**Crystals of space group R-3m and their calculated volume per atom and density**

The following table summarises the volume per atom and density of 7 crystals of space group R-3m, each calculated with PBE as implemented in VASP 6.6.1.

| crystal | volume per atom (Å³) | density (g/cm³) |
|---|---|---|
| Ru3W2 | 14.85 | 15.000 |
| Cu3Rh3Sn2 | 15.30 | 9.998 |
| Zn6GaBi | 18.68 | 7.458 |
| Zn2TeSe | 21.67 | 6.463 |
| Al4AuPd | 18.03 | 6.313 |
| As | 22.67 | 5.489 |
| V2O3 | 18.91 | 2.632 |

In most cases, a higher density goes together with a smaller volume per atom. A comparison of Zn6GaBi with Al4AuPd runs against this tendency: Zn6GaBi has a higher density (7.458 g/cm³ against 6.313 g/cm³), and yet its volume per atom, 18.68 Å³, is larger than the 18.03 Å³ of Al4AuPd. The higher density of Zn6GaBi comes from its heavier atoms: the mean atomic mass is 84 u, while that of Al4AuPd is 69 u. As density is mean atomic mass over volume per atom, this outweighs the larger volume per atom of Zn6GaBi. The density is highest for Ru3W2 (15.000 g/cm³) and lowest for V2O3 (2.632 g/cm³).